This table covers 9 crystals that contain sulfur. Their band gap, density and mean nearest-neighbour distance were obtained from calculations with r2SCAN in the unnamed code.

```
crystal	structure	band gap (eV)	density (g/cm³)	mean nearest-neighbour distance (Å)
CsCSN	Pnma	4.76	3.0	1.792
MgS	NiAs type	4.07	2.6	2.606
Y2CdS4	spinel	1.58	3.9	2.617
NaBiS2	Fdd2	1.51	5.1	2.696
ZrHfS4	P-4m2	1.19	5.3	2.530
ZnAg2SnS4	I-4	0.96	4.8	2.402
La2TiFeS6	Fm-3m	0.24	4.9	2.463
Ni3Sn2S2	R-3m	0.00	7.0	2.325
ZnIn3Se3S	Pm-3m	0.00	6.2	2.837
```

Of all entries, the highest density belongs to Ni3Sn2S2 (7.0 g/cm³) and the lowest density to MgS (2.6 g/cm³). A larger band gap tends to go with a lower density, although not in every case. Take NaBiS2 and ZnAg2SnS4. The band gap of NaBiS2 is larger, 1.51 eV against 0.96 eV, but its density, 5.1 g/cm³, is higher than that of ZnAg2SnS4, 4.8 g/cm³.